The table below lists the minimum direct gaps of 11 crystals that contain carbon, calculated with PBE in SIESTA. All structures had first been relaxed with a separate method, PBEsol. The mean atomic mass column needs no calculation of the crystal. The formula fixes it.

| crystal | mean atomic mass (u) | minimum direct gap (eV) |
|---|---|---|
| HfSiC2 (P6_3mc) | 57.65 | 1.053 |
| BaP2C (R-3m) | 52.82 | 0.672 |
| ZrC (P6_3mc) | 51.62 | 0.723 |
| HfSi3C4 (P-4m2) | 38.85 | 0.924 |
| HfSi3C4 (P3m1) | 38.85 | 1.262 |
| ZrSi3C4 (P3m1) | 27.94 | 1.201 |
| Si7SnC8 (P3m1) | 25.71 | 2.508 |
| TiSiC2 (R3m) | 24.99 | 1.391 |
| TiSi3C4 (P3m1) | 22.52 | 1.424 |
| SiC3 (P3m1) | 16.03 | 2.896 |
| CO2 (C2) | 14.67 | 7.559 |

- As a rule, the higher the mean atomic mass, the smaller the minimum direct gap, though not without exceptions.
- Not every pair follows this. For HfSiC2 and ZrC the mean atomic mass is 57.65 u and 51.62 u, and the minimum direct gap is 1.053 eV and 0.723 eV, so HfSiC2 has the higher mean atomic mass but the larger minimum direct gap.
- The largest minimum direct gap in the table belongs to CO2 (7.559 eV), the smallest to BaP2C (0.672 eV).
- Here a step down the group does not always shift the minimum direct gap the same way: TiSi3C4 1.424 eV, ZrSi3C4 1.201 eV, HfSi3C4 (P3m1) 1.262 eV.